For 9 crystals of space group Cm that contain tellurium, the band gaps below were computed with revTPSS using VASP. All structures had been relaxed with PBE first. The mean atomic mass is not a calculated result but follows from the formula.

\begin{tabular}{lrr}
\hline
crystal & band gap (eV) & mean atomic mass (u) \\
\hline
Hg5Te3Se2 & 0.00 & 154.37 \\
MnHg5Te4Se2 & 0.00 & 143.85 \\
Pb3TeSeS & 0.57 & 143.37 \\
Cs4Te5Se & 0.60 & 124.86 \\
Cd5Te3Se2 & 0.61 & 110.28 \\
MnCd5Te4Se2 & 0.70 & 107.11 \\
Cs4TeSe5 & 0.93 & 105.41 \\
CuAgGeTe3 & 0.00 & 104.47 \\
Ge3TeSeS & 0.00 & 76.09 \\
\hline
\end{tabular}

Sorting by mean atomic mass gives no clear order in band gap. Cs4TeSe5 and CuAgGeTe3 have nearly the same mean atomic mass (105.41 u, 104.47 u) but clearly different band gaps (0.93 eV, 0.00 eV).